Listed here are 12 crystals of space group P3m1 that contain nitrogen with their lattice parameter a, effective electron mass and minimum direct gap, each obtained from an r2SCAN calculation in GPAW.

| crystal | a (Å) | electron mass (mₑ) | minimum direct gap (eV) |
|---|---|---|---|
| Al5BN6 | 3.0378 | 0.367 | 4.7 |
| Al2GaN3 | 3.1344 | 0.261 | 3.6 |
| ScAl3N4 | 3.1989 | 0.929 | 3.5 |
| GaAlN2 | 3.1618 | 0.242 | 3.4 |
| YAlN2 | 3.4670 | 0.264 | 2.9 |
| ScAlGaN3 | 3.0282 | 0.500 | 2.5 |
| YScGaN3 | 3.2425 | 0.380 | 2.2 |
| YScAlN3 | 3.1925 | 0.314 | 2.0 |
| AlCuNF | 3.1055 | 0.499 | 1.6 |
| InBN2 | 3.0608 | 0.201 | 1.2 |
| B2PN | 2.8910 | 0.407 | 1.1 |
| MgGeN2 | 3.2079 | 0.161 | 0.6 |

For minimum direct gap, the range runs from 0.6 eV for MgGeN2 up to 4.7 eV for Al5BN6. Across these crystals, effective electron mass does not follow minimum direct gap in any obvious way.